Maximum zone-centre phonon frequency without LO shift, heat capacity at 300 K and bulk modulus computed for crystals that contain tin

Calculations with PET-OMAD-S in UPET give the maximum zone-centre phonon frequency without LO shift, heat capacity at 300 K and bulk modulus of the 13 crystals that contain tin shown in the table.

```
crystal,structure,"max. phonon at Γ, no LO shift (cm⁻¹)",isobaric heat capacity at 300 K (J/(K·mol of atoms)),bulk modulus (GPa)
HfSi2SnO8,Cmmm,845.9,17.4,243.59
GeSnO4,I4_1/a,762.1,18.6,187.95
SnO2,Pa-3,625.5,19.2,202.82
Si7Sn,Amm2,481.8,20.8,78.83
SiSn,zinc blende,339.2,22.5,56.26
KSnP,P6_3mc,302.3,23.6,29.92
MgNi2Sn,Heusler,288.0,24.1,120.43
LiAlSn,half-Heusler,281.8,23.1,44.08
Ge3Sn,P-4m2,255.4,23.6,54.94
Pd3Sn,Cu3Au type,203.4,24.8,169.18
HfNi2Sn,Heusler,173.4,24.9,155.53
SnPb2Se3,P-3m1,141.9,25.7,47.17
LuPd2Sn,Heusler,130.7,25.7,120.41
```

A higher maximum zone-centre phonon frequency without LO shift mostly goes with a lower heat capacity at 300 K in this table. An exception: KSnP has a higher maximum zone-centre phonon frequency without LO shift than LiAlSn (302.3 cm⁻¹ and 281.8 cm⁻¹), but the heat capacity at 300 K of KSnP, 23.6 J/(K·mol of atoms), is higher than that of LiAlSn, 23.1 J/(K·mol of atoms). The 3 crystals that contain oxygen have a mean heat capacity at 300 K of 18.4 J/(K·mol of atoms). The others have a mean of 23.9 J/(K·mol of atoms).